### Calculated values of lattice parameter b, electronic permittivity and lattice parameter c: crystals of space group Pna2_1

Calculated lattice parameter b, electronic permittivity and lattice parameter c are given below for 11 crystals of space group Pna2_1. All values were obtained with PBEsol using VASP 6.6.1.

```
crystal   b (Å)  electronic relative permittivity   c (Å)
MgSiAs2  8.3313                              10.2  6.5967
MgSiN2   6.4700                               4.4  4.9939
ZnGeN2   6.4118                               6.0  5.1890
MgSiP2   8.0516                               8.8  6.3238
MgGeN2   6.6200                               5.0  5.1738
BeSiN2   5.7439                               4.6  4.6758
LiInSe2  8.4244                               6.0  6.8170
ZnSiN2   6.2408                               5.2  5.0293
SiO2     7.0690                               2.2  5.0595
CdP2     5.3917                              10.0  5.1612
LiGaO2   6.3697                               3.3  5.0163
```

The electronic permittivity is highest for MgSiAs2, at 10.2, and lowest for SiO2, at 2.2. Crystals with a higher electronic permittivity generally have a larger lattice parameter c as well, though not without exception. BeSiN2 and SiO2 run against this trend. The electronic permittivity of BeSiN2 is higher (4.6 versus 2.2), while its lattice parameter c is smaller (4.6758 Å versus 5.0595 Å). Likewise, CdP2 has a higher electronic permittivity than LiInSe2 (10.0 and 6.0 respectively), although its lattice parameter c, 5.1612 Å, is smaller than the 6.8170 Å found for LiInSe2. MgSiAs2 and CdP2 are well matched in electronic permittivity (10.2, 10.0) yet far apart in lattice parameter c (6.5967 Å, 5.1612 Å). For MgSiN2 4.4, MgSiP2 8.8, MgSiAs2 10.2, which differ only in one element taken from successive rows of the same group, the electronic permittivity rises each time.